### Calculated density, Drude plasma energy and product of resistivity and mean free path of crystals of two elements

The following entries cover 7 crystals of two elements. Their density, Drude plasma energy and product of resistivity and mean free path are calculated values, obtained with PBE+D3(BJ) in VASP 6.6.1.

| crystal | structure | density (g/cm³) | Drude plasma energy (eV) | resistivity × mean free path (×10⁻¹⁶ Ω m²) |
|---|---|---|---|---|
| AgAu | P4/mmm | 14.9 | 8.450 | 9.259 |
| LuAg | CsCl type | 10.8 | 5.298 | 12.168 |
| ZrF | R-3m | 5.5 | 1.508 | 56.843 |
| NbSe2 | R3m | 6.6 | 3.063 | 15.914 |
| GaAg | WC type | 8.8 | 7.722 | 10.426 |
| NbO2 | R3m | 5.6 | 3.241 | 11.363 |
| CdAg | CsCl type | 9.9 | 9.167 | 8.998 |

As a rule, though not without exceptions, the crystals whose density is higher also have the higher Drude plasma energy. The tendency does not hold for AgAu and CdAg. With a density of 14.9 g/cm³, AgAu exceeds CdAg (9.9 g/cm³), while its Drude plasma energy of 8.450 eV is lower than the 9.167 eV of CdAg.